The outward shift of the neighbours and density of states near the Fermi level of 11 point defects in crystals that contain indium were obtained from PBEsol calculations performed with VASP 6.6.1 and are collected in the table.

| crystal | crystal structure | defect | mean outward shift of neighbours (Å) | DOS within 0.4 eV of the Fermi level (states/eV per atom) |
|---|---|---|---|---|
| Sc3In | Cu3Au type | Sc vacancy, cell of 31 atoms | -0.05 | 1.368 |
| YIn3N4 | Pm-3m | In vacancy, cell of 31 atoms | 0.19 | 0.563 |
| YInPt | P-62m | Pt vacancy (next to 6 In and 3 Y), cell of 26 atoms | -0.08 | 0.562 |
| LaInPt4 | F-43m | In-on-Pt antisite, cell of 24 atoms | -0.01 | 0.479 |
| AlInSbAs | R3m | In-on-As antisite, cell of 28 atoms | 0.21 | 0.428 |
| In7Au4Sb | Amm2 | Au-on-In antisite (site 3 of 5), cell of 24 atoms | -0.04 | 0.348 |
| Li2InAg | F-43m | Li vacancy (next to 4 In and 4 Li), cell of 31 atoms | -0.11 | 0.336 |
| BaIn4 | I4/mmm | Ba vacancy, cell of 24 atoms | -0.02 | 0.331 |
| In2CdSnO4 | Pmm2 | Sn-on-Cd antisite, cell of 32 atoms | -0.21 | 0.208 |
| In2PN | P3m1 | N vacancy, cell of 35 atoms | 0.00 | 0.172 |
| GaInAsN | P3m1 | Ga vacancy, cell of 35 atoms | 0.07 | 0.161 |

The outward shift of the neighbours and the density of states near the Fermi level appear to be unrelated within this set.